### Calculated values for films that contain palladium, surface energy and mean nearest-neighbour distance

This memo covers 12 films that contain palladium. Their surface energy and mean nearest-neighbour distance come from PET-OMAD-S calculations run in UPET 0.3.1 and are given in the table that follows.

```
crystal          crystal structure    film  surface energy (J/m²)  mean nearest-neighbour distance (Å)
PdS(11-20)               NiAs type   7.2 Å                  0.588                                2.396
PdPtSi2(010)                Pmc2_1  18.2 Å                  2.117                                2.406
PdSi(001)                     Pnma  12.2 Å                  1.675                                2.427
PdPtSiGe(010)               Pmc2_1  18.3 Å                  1.655                                2.440
PdTeSe(11-20)                 P3m1   7.9 Å                  0.820                                2.546
ZnAl4Pd(100)                  I422  12.4 Å                  1.178                                2.549
PdIr5(10-10)                 P-3m1   4.7 Å                  2.864                                2.559
AuPdSn2(10-10)               P-3m1   3.7 Å                  0.776                                2.675
Pd2Pt3(100)                   C2/m  12.0 Å                  1.723                                2.689
PdBi(11-20)              NiAs type  13.0 Å                  0.792                                2.765
Y2Pd2Pb(100)                P4/mbm   3.9 Å                  1.251                                2.777
Pd2PtBi3(11-20)               R-3c  11.2 Å                  0.660                                2.783
```

The surface energy and the mean nearest-neighbour distance of these crystals do not follow each other in any clear way. Of the crystals listed, Pd2PtBi3(11-20) has the largest mean nearest-neighbour distance (2.783 Å) and PdS(11-20) has the smallest mean nearest-neighbour distance (2.396 Å).